Calculated refractive index and Debye temperature of 13 crystals that contain oxygen. Method PBE, program VASP 6.6.1.

```
crystal    structure  long-wavelength refractive index  elastic Debye temperature (K)
CsSbH2O4        P2_1                             1.628                          170.8
MgHfO3          C2/m                             1.904                          348.4
RbLi6BiO6       R-3m                             1.976                          476.6
HfSiO4      I4_1/amd                             1.982                          590.1
Na2BiSbO6         R3                             1.989                          319.8
AlInO3      P6_3/mmc                             1.992                          588.7
ScAlO3           R3c                             2.051                          762.6
Hf2SiSnO8       Pmmm                             2.126                          528.9
BaCaHf2O6     P4/mmm                             2.129                          481.6
YTaO4           Cmmm                             2.198                          473.4
Ba2NbAlO6      Fm-3m                             2.210                          540.9
NaLiNb2O6         R3                             2.261                          416.6
SrTi2PbO6       Pmm2                             2.321                          352.9
```

Debye temperature and refractive index show no clear relation in this table. Similar Debye temperature, different refractive index: MgHfO3 has 348.4 K and 1.904, SrTi2PbO6 has 352.9 K and 2.321. Of all entries, ScAlO3 has the highest Debye temperature and CsSbH2O4 the lowest Debye temperature, with 762.6 K and 170.8 K. Some of these crystals exist only on paper, and calculations of this kind cannot tell whether they can be made.